This exercise uses calculated data for 13 crystals that contain magnesium. The table gives isotopically pure lattice thermal conductivity at 300 K and electronic permittivity, obtained with PBEsol in Quantum ESPRESSO 7.5.

| crystal | structure | lattice thermal conductivity at 300 K, single isotopes (W/(m K)) | electronic relative permittivity |
|---|---|---|---|
| MgF2 | rutile | 19.91 | 2.03 |
| KMgF3 | cubic perovskite | 5.82 | 2.11 |
| MgZnO2 | R3m | 44.30 | 3.88 |
| Mg2ZnO3 | I4/mmm | 18.43 | 3.90 |
| MgZnO2 | Pmmn | 11.45 | 4.15 |
| MgZn2O3 | P-3m1 | 7.47 | 4.49 |
| MgBe2N2 | P-3m1 | 42.88 | 4.71 |
| MgTiO3 | R-3 | 10.92 | 4.75 |
| MgGeN2 | I-42d | 65.76 | 5.14 |
| MgS | rock salt | 19.34 | 5.54 |
| MgTe | wurtzite | 8.89 | 5.64 |
| MgSe | NiAs type | 5.18 | 6.78 |
| LiMgP | half-Heusler | 11.29 | 7.05 |

The isotopically pure lattice thermal conductivity at 300 K ranges from 5.18 W/(m K) for MgSe to 65.76 W/(m K) for MgGeN2. So MgGeN2 has the highest value, and MgSe has the lowest. Does the isotopically pure lattice thermal conductivity at 300 K follow the electronic permittivity? For these crystals, no clear pattern emerges. The electronic permittivity hardly separates MgZnO2 (R3m) from Mg2ZnO3: 3.88 against 3.90. The isotopically pure lattice thermal conductivity at 300 K separates them clearly: 44.30 W/(m K) against 18.43 W/(m K).